For 8 crystals that contain sulfur, we calculated the minimum direct gaps with PBEsol, using GPAW 26.7.0, and the results are collected in the table below. The calculations start from structures that had already been relaxed with PBE. The column for mean atomic mass is derived from each formula and does not depend on the calculations.

```
crystal     structure  mean atomic mass (u)  minimum direct gap (eV)
Cd2PbSeS2        P3m1                  95.9                     1.27
PbSnS3           Pnma                  84.4                     1.04
ZrHf3S8         P-4m2                  73.6                     0.63
Zn2Cd2SeS3         Pm                  66.3                     0.75
Zn4SeS3          P3m1                  54.6                     1.30
Be2TeS          P-4m2                  44.4                     1.52
AlCuS2          I-42d                  38.7                     1.57
ZnSO4           F-43m                  26.9                     4.27
```

Among these crystals, ZnSO4 has the largest minimum direct gap at 4.27 eV, while ZrHf3S8 has the smallest at 0.63 eV. Crystals with a larger minimum direct gap tend to have a lower mean atomic mass. The trend does not hold for Cd2PbSeS2 and ZrHf3S8. Although the minimum direct gap of Cd2PbSeS2, 1.27 eV, is larger than that of ZrHf3S8, 0.63 eV, its mean atomic mass is higher, at 95.9 u against 73.6 u.